We ran r2SCAN calculations in VASP for 12 films with (11-20) faces. The table gives the resulting ionisation energy, electron affinity, surface energy and band gap for each of them.

| crystal | crystal structure | film | ionisation energy (eV) | electron affinity (eV) | surface energy (J/m²) | band gap (eV) |
|---|---|---|---|---|---|---|
| La2ZnNiO6(11-20) | R-3 | 5.5 Å | 6.3 | 5.76 | 1.23 | 0.55 |
| InN(11-20) | wurtzite | 5.4 Å | 5.3 | 4.76 | 1.57 | 0.56 |
| Ge2TeSe(11-20) | R3m | 6.1 Å | 5.2 | 4.30 | 0.35 | 0.90 |
| AlGa4P5(11-20) | R3m | 7.7 Å | 5.7 | 4.14 | 0.93 | 1.55 |
| Hg2TeSe(11-20) | R3m | 4.6 Å | 5.4 | 3.92 | 0.12 | 1.45 |
| InP(11-20) | wurtzite | 8.4 Å | 5.6 | 3.76 | 0.64 | 1.86 |
| Al3InBAs5(11-20) | R3m | 3.9 Å | 5.5 | 3.73 | 0.47 | 1.80 |
| AlAs(11-20) | wurtzite | 18.0 Å | 5.6 | 3.69 | 0.79 | 1.88 |
| RbAsF6(11-20) | R-3 | 3.8 Å | 9.7 | 2.94 | 0.13 | 6.75 |
| MgTe(11-20) | wurtzite | 13.8 Å | 6.2 | 2.88 | 0.35 | 3.28 |
| CaZn2P2(11-20) | P-3m1 | 4.0 Å | 4.7 | 2.72 | 0.81 | 1.99 |
| NaLuS2(11-20) | R-3m | 3.9 Å | 6.0 | 2.43 | 0.76 | 3.56 |

The band gap and the electron affinity tend to move in opposite directions: where the band gap is larger, the electron affinity is usually smaller. RbAsF6(11-20) and CaZn2P2(11-20) go against this tendency. With a band gap of 6.75 eV, RbAsF6(11-20) is above CaZn2P2(11-20) (1.99 eV), while the electron affinity of RbAsF6(11-20), 2.94 eV, is larger than that of CaZn2P2(11-20), 2.72 eV. Of all crystals here, NaLuS2(11-20) comes out with the smallest electron affinity, 2.43 eV. At the other end is La2ZnNiO6(11-20), with 5.76 eV.